For 13 crystals of space group P6_3/mmc that contain oxygen, we worked out the band gap and volume per atom. The method was r2SCAN, and the program was VASP. The table shows the values.

| crystal | band gap (eV) | volume per atom (Å³) |
|---|---|---|
| NaLiO2 | 2.788 | 10.2 |
| AlAuO2 | 0.990 | 11.1 |
| ScZn4AlO7 | 2.396 | 11.3 |
| GaAuO2 | 0.244 | 12.1 |
| ScZn4InO7 | 1.756 | 12.4 |
| BaMnO3 | 1.184 | 13.7 |
| NaInO2 | 1.327 | 15.3 |
| Ba3CaTa2O9 | 4.171 | 15.6 |
| NaO | 0.000 | 15.8 |
| NaYO2 | 2.382 | 17.0 |
| LaAuO2 | 2.899 | 19.4 |
| GeO2 | 3.648 | 20.8 |
| Cs3CuO | 1.704 | 39.6 |

- In this table, the volume per atom and the band gap do not seem to be related.
- Compare Ba3CaTa2O9 and NaO. Their volume per atom is nearly equal, at 15.6 Å³ and 15.8 Å³. Their band gap differs clearly, at 4.171 eV and 0.000 eV.
- Of all the crystals, Cs3CuO has the largest volume per atom (39.6 Å³). NaLiO2 has the smallest volume per atom (10.2 Å³).